# Table of minimum direct gaps for crystals that contain thallium

This table holds calculated values, not measured ones: the minimum direct gaps of 6 crystals that contain thallium, obtained with HSE06@PBE in GPAW. Before these calculations, I relaxed the crystal structures with PBE. The mean atomic mass is not a result of the calculations. It follows from the formula.

```
crystal     structure  minimum direct gap (eV)  mean atomic mass (u)
TlClO4          F-43m                      6.2                 50.64
LiInTl2Cl6      P-3m1                      4.9                 74.32
KTlI2          P4/mmm                      3.7                124.32
TlBr        rock salt                      2.9                142.14
Tl2IBr         P4/mmm                      2.6                153.89
Tl3SbCl6        Fm-3m                      2.0                 94.76
```

Crystals with a higher mean atomic mass mostly have a smaller minimum direct gap. TlBr and Tl3SbCl6 go against this: with 142.14 u against 94.76 u, TlBr has the higher mean atomic mass, while its minimum direct gap (2.9 eV) is larger than that of Tl3SbCl6 (2.0 eV). I find the largest minimum direct gap for TlClO4, 6.2 eV, and the smallest for Tl3SbCl6, 2.0 eV. Averaged over the 3 crystals that contain chlorine, the minimum direct gap is 4.4 eV, compared with 3.1 eV for the remaining crystals.